**Calculated maximum zone-centre phonon frequency without LO shift, elastic constant C12 and minimum optical phonon frequency for crystals that contain silicon**

Below are 14 crystals that contain silicon. For each, the table gives maximum zone-centre phonon frequency without LO shift, elastic constant C12 and minimum optical phonon frequency, calculated with PET-OMat-S in UPET.

| crystal | max. phonon at Γ, no LO shift (cm⁻¹) | C12 (GPa) | min. optical phonon at Γ (cm⁻¹) |
|---|---|---|---|
| CeDyFe2Si2 (P4mm) | 378.0 | 68.42 | 96.5 |
| Hf3Co3SiGe2 (P-62m) | 330.5 | 113.36 | 53.1 |
| Ga2SiS (I-42d) | 398.6 | 44.20 | 82.0 |
| MoSiGe (P4/nmm) | 376.8 | 117.10 | 147.2 |
| Co2PdSi6 (P-3m1) | 367.7 | 109.19 | 75.1 |
| HfMoSi (half-Heusler) | 212.9 | 107.66 | 99.7 |
| NiPtSi4 (R-3m) | 360.7 | 110.73 | 55.0 |
| CoPtSi2Ge2 (R-3m) | 297.5 | 100.15 | 67.8 |
| MgSiO3 (R3c) | 813.0 | 146.93 | 260.1 |
| TiFe6Si6 (P6/mmm) | 476.6 | 156.89 | 141.0 |
| CoNi4Si10 (R-3m) | 401.9 | 115.69 | 56.5 |
| Ni2IrRuSi8 (P4/mmm) | 404.6 | 129.48 | 109.5 |
| CoMoSi4 (R-3m) | 404.8 | 133.98 | 144.9 |
| TaWSiC (R3m) | 665.7 | 143.90 | 127.4 |

Look at maximum zone-centre phonon frequency without LO shift and elastic constant C12 side by side. A higher maximum zone-centre phonon frequency without LO shift usually comes with a higher elastic constant C12. Take Ga2SiS and Hf3Co3SiGe2. Ga2SiS has the higher maximum zone-centre phonon frequency without LO shift, 398.6 cm⁻¹ against 330.5 cm⁻¹. But its elastic constant C12 is lower, 44.20 GPa against 113.36 GPa. By maximum zone-centre phonon frequency without LO shift, Ga2SiS and Ni2IrRuSi8 are almost equal (398.6 cm⁻¹ and 404.6 cm⁻¹). By elastic constant C12, they are not: 44.20 GPa against 129.48 GPa. At the top of the range is TiFe6Si6, with the highest elastic constant C12: 156.89 GPa. At the bottom is Ga2SiS, with 44.20 GPa.